Results for point defects in crystals that contain zinc: distance to the site's neighbours, maximum gap near the Fermi level and change in volume per atom

We calculated the distance to the site's neighbours, maximum gap near the Fermi level and change in volume per atom of 10 point defects in crystals that contain zinc. The calculations used PBE and were run in VASP 6.6.1.

```
crystal,crystal structure,defect,mean distance to neighbours (Å),max. gap near the Fermi level (eV),change in volume (%)
MgZnAl4O8,Cm,"In-doped, cell of 28 atoms",2.195,2.924,3.505
Zn5SeS4,R3m,"Al-doped, cell of 30 atoms",2.352,1.475,1.755
ZnTe,zinc blende,"Se-doped, cell of 32 atoms",2.531,1.034,-1.328
ZnS,P6_3mc,16.7% Br,2.783,0.851,7.442
Zn4CdSe5,R3m,6.67% As,2.435,0.712,-0.191
ZnO,zinc blende,"In-doped, cell of 32 atoms",2.112,0.392,2.592
Zn2TeSe,R3m,"Cd-doped, cell of 28 atoms",2.748,0.388,1.554
MgZnO2,P3m1,16.7% Ag,2.214,0.349,2.372
ZnCdTe2,P-4m2,"25% In, −2% biaxial strain in the (001) plane",2.886,0.343,3.588
MgZnCd2O4,P3m1,"Al-doped, cell of 32 atoms",1.814,0.253,-2.786
```

No clear link between the change in volume per atom and the maximum gap near the Fermi level appears in these results. In-doped MgZnAl4O8 has the largest maximum gap near the Fermi level in the table, 2.924 eV. Al-doped MgZnCd2O4 has the smallest, 0.253 eV.